Here are 9 crystals of four elements with their density, maximum zone-centre phonon frequency without LO shift and minimum optical phonon frequency. The values come from PBE+U calculations run in the unnamed plane-wave code.

```
crystal	structure	density (g/cm³)	max. phonon at Γ, no LO shift (cm⁻¹)	min. optical phonon at Γ (cm⁻¹)
La2HfPbO6	R-3	7.6	628.4	72.5
La2SnPbO6	R-3	7.0	565.1	73.6
La2TiPbO6	R-3	6.8	619.2	74.4
ScGaCu2O4	P-3m1	5.2	707.0	47.0
Sr2ZrNbO6	P4/mmm	5.4	688.0	27.2
Li2ZrWO6	P4/m	5.4	851.4	-259.8
AlGaCu2O4	P-3m1	5.5	742.3	55.1
Li2ZnSeO	P4/mmm	4.5	494.5	-32.8
La2ZrPbO6	R-3	6.6	617.6	72.2
```

Of all the crystals here, Li2ZnSeO has the lowest density, 4.5 g/cm³, and La2HfPbO6 the highest, 7.6 g/cm³. Crystals with a higher density mostly have a higher minimum optical phonon frequency as well, though not in every case. La2HfPbO6 and La2TiPbO6 go against this. La2HfPbO6 has the higher density of the two (7.6 g/cm³ against 6.8 g/cm³), yet its minimum optical phonon frequency is lower: 72.5 cm⁻¹ against 74.4 cm⁻¹. Phonon frequencies are listed below. The negative ones are imaginary frequencies, which means this form of the structure is not stable. One caveat: these calculations say nothing about whether every crystal here can be made, and some are known only on paper.